# Calculated density and volume per atom of elemental crystals

We calculated the density and volume per atom of 8 elemental crystals with BLYP+D3(BJ) as implemented in VASP 6.6.1, and the values are collected in the table.

<table>
<tr><th>crystal</th><th>structure</th><th>density (g/cm³)</th><th>volume per atom (Å³)</th></tr>
<tr><td>Rh</td><td>hcp</td><td>12.24</td><td>14.0</td></tr>
<tr><td>Ir</td><td>hcp</td><td>21.92</td><td>14.6</td></tr>
<tr><td>Mo</td><td>P6/mmm</td><td>9.77</td><td>16.3</td></tr>
<tr><td>Ga</td><td>C2/c</td><td>6.17</td><td>18.8</td></tr>
<tr><td>Ge</td><td>Cmmm</td><td>6.23</td><td>19.4</td></tr>
<tr><td>Se</td><td>P3_121</td><td>5.28</td><td>24.8</td></tr>
<tr><td>Sn</td><td>bcc</td><td>7.26</td><td>27.1</td></tr>
<tr><td>Ba</td><td>P4/mmm</td><td>4.00</td><td>57.0</td></tr>
</table>

Crystals with a higher density generally had a smaller volume per atom, although the trend was not strict. Compared with Ga, Sn had a higher density (7.26 g/cm³ against 6.17 g/cm³) but a larger volume per atom (27.1 Å³ against 18.8 Å³), contrary to the trend.

Sn has more volume per atom than Ga but is still denser. The reason is that its atoms are heavier on average, at 118.71 u compared with 69.72 u. With 21.92 g/cm³, Ir showed the highest density of all entries. At the other end, the density of Ba was 4.00 g/cm³.